The table lists the band gap, electron affinity and mean nearest-neighbour distance of 13 films with (10-10) faces that contain oxygen. All values were calculated with r2SCAN in the unnamed code.

| crystal | crystal structure | film | band gap (eV) | electron affinity (eV) | mean nearest-neighbour distance (Å) |
|---|---|---|---|---|---|
| MgCdO2(10-10) | R-3m | 3.6 Å | 0.761 | 4.175 | 2.0759 |
| CdO(10-10) | wurtzite | 6.3 Å | 0.905 | 5.159 | 2.1046 |
| MgZn2Cd3O6(10-10) | P31m | 15.2 Å | 1.140 | 4.681 | 1.9964 |
| ZnO(10-10) | wurtzite | 8.5 Å | 1.402 | 4.470 | 1.8985 |
| AlAgO2(10-10) | P6_3/mmc | 12.5 Å | 1.497 | 3.865 | 1.9404 |
| SrNiO3(10-10) | P6_3mc | 13.9 Å | 1.629 | 2.845 | 2.0062 |
| MgZn3Cd2O6(10-10) | P31m | 5.1 Å | 1.786 | 4.037 | 1.9383 |
| MgZnO2(10-10) | R-3m | 3.5 Å | 1.970 | 3.632 | 1.9717 |
| AlInO3(10-10) | P6_3/mmc | 5.6 Å | 2.132 | 4.088 | 1.8883 |
| Mg2Zn3CdO6(10-10) | P31m | 5.0 Å | 2.281 | 3.667 | 1.9196 |
| Mg3Zn2CdO6(10-10) | P31m | 5.0 Å | 2.546 | 3.557 | 1.9148 |
| SiO2(10-10) | P3_121 | 11.6 Å | 3.224 | 4.408 | 1.5781 |
| HfSiO4(10-10) | P6_3mc | 5.1 Å | 5.234 | 2.697 | 1.6853 |

Of all the crystals, CdO(10-10) has the largest mean nearest-neighbour distance (2.1046 Å). SiO2(10-10) has the smallest mean nearest-neighbour distance (1.5781 Å). In most cases, a larger mean nearest-neighbour distance goes with a smaller band gap. There may be exceptions. The trend does not hold for MgZnO2(10-10) and ZnO(10-10). MgZnO2(10-10) has a mean nearest-neighbour distance of 1.9717 Å and ZnO(10-10) one of 1.8985 Å. Still, the band gap of MgZnO2(10-10) is larger: 1.970 eV against 1.402 eV.